## Calculated electron affinity, ionisation energy and band gap for films with (11-20) faces

For 11 films with (11-20) faces, the electron affinity, ionisation energy and band gap were calculated with PW91 using VASP, and the results are collected in the table below. Each structure had already been relaxed with PBEsol, and these calculations were performed on the resulting geometries.

| crystal | crystal structure | film | electron affinity (eV) | ionisation energy (eV) | band gap (eV) |
|---|---|---|---|---|---|
| ScAlO3(11-20) | R3c | 10.1 Å | 2.77 | 6.691 | 3.9 |
| ZnCdSe2(11-20) | P3m1 | 4.1 Å | 3.58 | 5.992 | 2.4 |
| MgZnTe2(11-20) | R3m | 11.0 Å | 3.52 | 5.495 | 2.0 |
| Si3Ge(11-20) | R3m | 5.8 Å, H-capped | 3.36 | 4.854 | 1.5 |
| CdHgS2(11-20) | P3m1 | 8.3 Å | 4.52 | 5.934 | 1.4 |
| SnPb4TeSe4(11-20) | R3m | 4.3 Å | 3.37 | 4.649 | 1.3 |
| GaInAs2(11-20) | R3m | 8.3 Å | 3.95 | 4.980 | 1.0 |
| Al2AsP(11-20) | R3m | 13.8 Å | 4.62 | 5.521 | 0.9 |
| CaIn2P2(11-20) | P6_3/mmc | 4.0 Å | 3.48 | 4.139 | 0.7 |
| VGaC2(11-20) | P6_3mc | 8.3 Å | 4.13 | 4.521 | 0.4 |
| AgInTe2(11-20) | R3m | 6.6 Å | 4.53 | 4.690 | 0.2 |

At 6.691 eV, the ionisation energy of ScAlO3(11-20) exceeds that of every other entry, and at 4.139 eV, the ionisation energy of CaIn2P2(11-20) is below all the rest. Taken as a whole, the table suggests that a higher ionisation energy usually accompanies a larger band gap. Si3Ge(11-20) and Al2AsP(11-20) illustrate an exception: the band gap of Si3Ge(11-20) (1.5 eV) is larger than that of Al2AsP(11-20) (0.9 eV), but the ionisation energy of Si3Ge(11-20) (4.854 eV) is lower than that of Al2AsP(11-20) (5.521 eV). MgZnTe2(11-20) and CdHgS2(11-20) also run against the tendency, in that the larger band gap belongs to MgZnTe2(11-20) (2.0 eV, against 1.4 eV for CdHgS2(11-20)), while the ionisation energy of MgZnTe2(11-20), 5.495 eV, is lower than the 5.934 eV found for CdHgS2(11-20).